### Lattice parameter a and density of states near the Fermi level of crystals with the zinc-blende structure

This table summarises the lattice parameter a and density of states near the Fermi level of 8 crystals with the zinc-blende structure. The values are not measured but were calculated with r2SCAN+D3(BJ) in GPAW. The column of mean atomic mass is obtained from the formula of each crystal rather than from the calculations.

| crystal | mean atomic mass (u) | a (Å) | DOS within 0.2 eV of the Fermi level (states/eV per atom) |
|---|---|---|---|
| CuS | 48 | 5.1486 | 0.79 |
| AsS | 53 | 5.8785 | 0.60 |
| GaSe | 74 | 6.0682 | 0.74 |
| GeSn | 96 | 6.0940 | 0.01 |
| GaTe | 99 | 6.4942 | 0.86 |
| HgF | 110 | 5.5497 | 0.38 |
| HgI | 164 | 7.1851 | 0.82 |
| BiI | 168 | 7.4592 | 1.25 |

The table shows a broad tendency for the mean atomic mass to follow the lattice parameter a: where the lattice parameter a is larger, the mean atomic mass is usually higher too. One departure concerns GaSe and HgF. With a lattice parameter a of 6.0682 Å, GaSe exceeds HgF (5.5497 Å), while its mean atomic mass, at 74 u, is lower than that of HgF, at 110 u. The lattice parameter a ranges from 5.1486 Å for CuS to 7.4592 Å for BiI.